Table 1 gives calculated values of Young's modulus, bulk modulus and volume per atom for 13 crystals that contain sulfur. The calculations used PBE and were run in the unnamed code. Volumes from PBE tend to exceed measured values a little. As a result, the calculated densities are slightly low.

| crystal | structure | Young's modulus (GPa) | bulk modulus (GPa) | volume per atom (Å³) |
|---|---|---|---|---|
| TaWS8 | P422 | 103.6 | 71.67 | 18.791 |
| Ga2TeS2 | P1 | 40.7 | 26.88 | 27.011 |
| Tl3AsSeS2 | Cm | 11.1 | 11.58 | 30.095 |
| Hg2PbSe2S | P-3m1 | 44.1 | 55.39 | 25.027 |
| LuHS | P4/nmm | 147.8 | 91.11 | 14.465 |
| MgS2 | R-3m | 51.8 | 57.57 | 20.976 |
| Ge3TeS2 | P-3m1 | 104.8 | 57.54 | 22.310 |
| Cd2SeS | R-3m | 78.4 | 65.82 | 22.154 |
| Nb2S5 | I4/mmm | 48.0 | 56.24 | 34.651 |
| Al2CdS4 | spinel | 88.9 | 79.66 | 19.896 |
| ZrTiS4 | P2_12_12 | 91.3 | 54.01 | 21.148 |
| CuInS2 | P6_3/mmc | 39.9 | 57.34 | 23.593 |
| Pb4TeSeS2 | P2/m | 67.9 | 46.95 | 29.830 |

In most cases, a higher bulk modulus goes with a smaller volume per atom. The trend does not hold for Nb2S5 relative to Ga2TeS2. The bulk modulus is higher for Nb2S5 (56.24 GPa) than for Ga2TeS2 (26.88 GPa). The volume per atom of Nb2S5 (34.651 Å³) is nonetheless larger than that of Ga2TeS2 (27.011 Å³). Across the table, the volume per atom is largest for Nb2S5 and smallest for LuHS. The two values are 34.651 Å³ and 14.465 Å³. Nb2S5 and CuInS2 have nearly the same bulk modulus, 56.24 GPa and 57.34 GPa. Their volumes per atom differ clearly, at 34.651 Å³ and 23.593 Å³.